## Table of distance to the site's neighbours and change in volume per atom for point defects in crystals that contain selenium

Below are calculated values of the distance to the site's neighbours and change in volume per atom for 14 point defects in crystals that contain selenium. The method is SevenNet-l3i5+D3(BJ), and the program is SevenNet.

| crystal | crystal structure | defect | mean distance to neighbours (Å) | change in volume (%) |
|---|---|---|---|---|
| WSe2 | P6_3/mmc | Cl-doped, cell of 24 atoms | 2.512 | −0.7 |
| Ga3InSe3S | P3m1 | 8.33% Cd | 2.604 | 1.8 |
| Sn3SeS5 | P3m1 | 5% Cl | 2.766 | 1.4 |
| MoSe2 | P6_3/mmc | 25% Ca | 2.900 | 6.9 |
| WMoTeSe3 | P3m1 | S-doped, cell of 24 atoms | 2.432 | −0.9 |
| InSe | R3m | Sn-doped, cell of 28 atoms | 2.713 | −0.4 |
| Zn4Hg4SeS7 | P3m1 | 14.3% Bi | 3.023 | 3.9 |
| GaSe | P6_3/mmc | I-doped, +2.4% biaxial strain in the (0001) plane, cell of 32 atoms | 2.792 | 1.5 |
| Al2Ga5InSe8 | P3m1 | 4.17% Cl | 2.613 | 0.2 |
| In4TeSe2S | P3m1 | Br-doped, cell of 32 atoms | 2.864 | 1.4 |
| Ga3InSe4 | P3m1 | Ge-doped, cell of 32 atoms | 2.501 | −0.2 |
| WMo3Se4S4 | R3m | Br-doped, cell of 24 atoms | 2.563 | 1.2 |
| ZrHfSeS3 | P3m1 | Bi-doped, cell of 24 atoms | 3.021 | 0.3 |
| Ti2Sn3Se5S5 | P3m1 | 11.1% Sb | 2.715 | −0.1 |

The change in volume per atom ranges from −0.9 % for S-doped WMoTeSe3 to 6.9 % for MoSe2 with 25% Ca. Crystals with a larger change in volume per atom mostly have a larger distance to the site's neighbours as well. There are exceptions. Ga3InSe3S with 8.33% Cd and Bi-doped ZrHfSeS3 go against this tendency. The change in volume per atom of Ga3InSe3S with 8.33% Cd is larger, 1.8 % against 0.3 %. Yet its distance to the site's neighbours is smaller, 2.604 Å against 3.021 Å.